We calculated the Grüneisen parameter, linear thermal expansion coefficient at 300 K, elastic constant C12 and heat capacity at 300 K of 13 crystals of space group P6_3/mmc with PBEsol. The runs were done in VASP. The table shows the results.

```
crystal	Grüneisen parameter at 300 K	linear thermal expansion at 300 K (×10⁻⁶/K)	C12 (GPa)	isobaric heat capacity at 300 K (J/(K·mol of atoms))
KLiTe	1.02	24	13	24
BaMg2	1.27	23	15	25
Li2CuP	1.13	16	51	22
BaLiAs	1.18	15	17	24
SrCuP	1.48	13	37	24
TiAlAg	1.79	12	91	24
NaNbS2	1.33	11	52	22
Hf3Be	1.24	8	86	24
TaBeSi	1.76	8	115	20
TiBeSi	1.23	8	71	19
ZrBeSi	1.33	7	69	19
Nb2AsC	1.57	6	116	21
Nb2BAs	1.44	6	124	21
```

The elastic constant C12 ranges from 13 GPa for KLiTe to 124 GPa for Nb2BAs. Crystals with a higher elastic constant C12 mostly have a smaller linear thermal expansion coefficient at 300 K. TiAlAg is an exception. Its elastic constant C12 is higher than that of ZrBeSi (91 GPa against 69 GPa). But its linear thermal expansion coefficient at 300 K is larger: 12 ×10⁻⁶/K against 7 ×10⁻⁶/K. Mean elastic constant C12 of the 3 crystals that contain lithium: 27 GPa. Mean elastic constant C12 of the others: 78 GPa.